The table lists gap between filled and empty levels and maximum atomic spin moment for 8 point defects in crystals that contain gallium, calculated with HSE06+D3(BJ) in VASP 6.6.1. The underlying structures come from a prior relaxation with PBEsol.

| crystal | crystal structure | defect | gap between filled and empty levels (eV) | max. spin moment of an atom (μB) |
|---|---|---|---|---|
| GaInN2 | P3m1 | Ga vacancy (site 1 of 2), cell of 31 atoms | 0.933 | 0.59 |
| GaSe | – | Sn-doped, sheet, cell of 36 atoms | 0.365 | 0.16 |
| Ga2In2TeSe3 | – | 16.7% As, sheet | 0.000 | 0.22 |
| Al3GaO6 | R3 | Pb-doped, cell of 40 atoms | 1.219 | 0.31 |
| AlGaInP3 | P3m1 | Si-doped, cell of 36 atoms | 0.000 | 0.07 |
| GaAlAs2 | R3m | Al vacancy, cell of 27 atoms | 0.238 | 0.22 |
| GaIn3N4 | P3m1 | In vacancy (site 1 of 3), cell of 31 atoms | 0.925 | 0.56 |
| Ga2SeS | – | Ga vacancy (next to 1 Ga and 3 Se), sheet, cell of 35 atoms | 0.574 | 0.26 |

A larger gap between filled and empty levels generally goes with a larger maximum atomic spin moment in this set. An exception: the gap between filled and empty levels of Sn-doped GaSe is larger than that of Ga2In2TeSe3 with 16.7% As (0.365 eV against 0.000 eV), whereas its maximum atomic spin moment is smaller (0.16 μB against 0.22 μB).